Calculations with Stillinger-Weber in LAMMPS gave the shear modulus and Poisson's ratio of the 10 crystals that contain selenium in this table.

| crystal | structure | shear modulus (GPa) | Poisson's ratio |
|---|---|---|---|
| Hg2SeS | Pmc2_1 | 21 | 0.340 |
| Hg5Se2S3 | R3m | 22 | 0.341 |
| Zn3Cd3Te5Se | P3m1 | 22 | 0.310 |
| Cd5TeSe4 | Imm2 | 28 | 0.266 |
| Zn5Hg3SeS7 | P3m1 | 28 | 0.349 |
| Zn3CdTe2Se2 | Fmm2 | 29 | 0.305 |
| ZnCd4Se5 | Cm | 31 | 0.267 |
| Zn5TeSe4 | R3m | 31 | 0.315 |
| Cd4Se3S | P-43m | 33 | 0.248 |
| Cd7Se3S4 | R3m | 37 | 0.238 |

Where the Poisson's ratio is higher, the shear modulus tends to be lower. An exception: Zn5TeSe4 has a higher Poisson's ratio than Cd5TeSe4 (0.315 against 0.266), and still its shear modulus of 31 GPa is higher than that of Cd5TeSe4, 28 GPa. The highest Poisson's ratio belongs to Zn5Hg3SeS7, at 0.349, and the lowest Poisson's ratio to Cd7Se3S4, at 0.238. The 3 crystals that contain mercury have a mean Poisson's ratio of 0.343, the others one of 0.278.